Point defects in crystals that contain zinc: maximum atomic spin moment and maximum gap near the Fermi level

None of the numbers in this table were measured. They are the maximum atomic spin moment and maximum gap near the Fermi level of 9 point defects in crystals that contain zinc, computed with PBE in Quantum ESPRESSO 7.5.

```
crystal    crystal structure                                      defect  max. spin moment of an atom (μB)  max. gap near the Fermi level (eV)
MgZnCdO3                  Cm  Cd vacancy (site 2 of 2), cell of 35 atoms                             0.316                                 1.0
V2Zn3O8                 Cmce                  Al-doped, cell of 26 atoms                             0.194                                 2.7
MgZnO2                  P3m1                  Ag-doped, cell of 36 atoms                             0.262                                 1.3
TiZnO3                   R-3                  Sc-doped, cell of 40 atoms                             0.057                                 3.1
Ca4ZnO5                 I4/m                                    8.33% Ga                             0.112                                 1.7
MgZn3O4                 Amm2                Mg vacancy, cell of 31 atoms                             0.267                                 1.4
Mg2ZnCdO4               P4mm                  Cu-doped, cell of 32 atoms                             0.521                                 0.2
Zn2GeSnO6                 R3         Zn-on-Ge antisite, cell of 40 atoms                             0.156                                 1.3
ZnAl2Se4                 I-4  Al vacancy (site 1 of 2), cell of 34 atoms                             0.296                                 1.8
```

No crystal here exceeds Sc-doped TiZnO3 in maximum gap near the Fermi level, which reaches 3.1 eV, and none falls below Cu-doped Mg2ZnCdO4, at 0.2 eV. As a rule of thumb, the maximum gap near the Fermi level runs against the maximum atomic spin moment here. A crystal whose maximum atomic spin moment is larger mostly has a maximum gap near the Fermi level that is smaller. The tendency does not hold everywhere. Compared with the Zn-on-Ge antisite in Zn2GeSnO6, the Al vacancy in ZnAl2Se4 has a larger maximum atomic spin moment (0.296 μB against 0.156 μB) but a larger maximum gap near the Fermi level (1.8 eV against 1.3 eV). Of the crystals in the table, 4 contain magnesium. Their mean maximum gap near the Fermi level is 1.0 eV, against 2.1 eV for the others.